### Calculated distance to the site's neighbours and maximum atomic spin moment in phosphorus-doped crystals

Each row holds one of 13 phosphorus-doped crystals. The columns give distance to the site's neighbours and maximum atomic spin moment. The values come from calculations with r2SCAN+D3(BJ) in the unnamed code.

| crystal | crystal structure | defect | mean distance to neighbours (Å) | max. spin moment of an atom (μB) |
|---|---|---|---|---|
| Bi2SeO2 | I4/mmm | P-doped, cell of 25 atoms | 3.52 | 0.480 |
| CaSnO3 | R-3 | P-doped, cell of 40 atoms | 2.56 | 0.492 |
| In2O3 | R-3c | P-doped, cell of 30 atoms | 2.56 | 0.516 |
| In2SeS | P6_3mc | P-doped, cell of 32 atoms | 2.51 | 0.233 |
| Cd3SeS2 | I-4m2 | P-doped, cell of 30 atoms | 2.50 | 0.243 |
| VSe2 | CdI2 type | P-doped, cell of 27 atoms | 2.35 | 1.285 |
| HgO | Pnma | P-doped, cell of 32 atoms | 2.33 | 0.292 |
| VO2 | P4_2/mnm | P-doped, cell of 24 atoms | 2.32 | 1.097 |
| GaAgO2 | Pna2_1 | P-doped, cell of 32 atoms | 2.29 | 0.233 |
| Li2O | antifluorite | P-doped, cell of 48 atoms | 2.25 | 0.395 |
| LaGaS2O | Pbcm | P-doped, cell of 40 atoms | 2.25 | 0.329 |
| MgAl2O4 | Cmcm | P-doped, cell of 70 atoms | 2.24 | 0.407 |
| Al2O3 | R-3c | P-doped, cell of 40 atoms | 2.18 | 0.307 |

The distance to the site's neighbours is largest for P-doped Bi2SeO2 (3.52 Å). It is smallest for P-doped Al2O3 (2.18 Å). Across this table, knowing the maximum atomic spin moment of a crystal says little about its distance to the site's neighbours. Crystals that contain selenium number 4. Their distance to the site's neighbours averages 2.72 Å. The rest average 2.33 Å.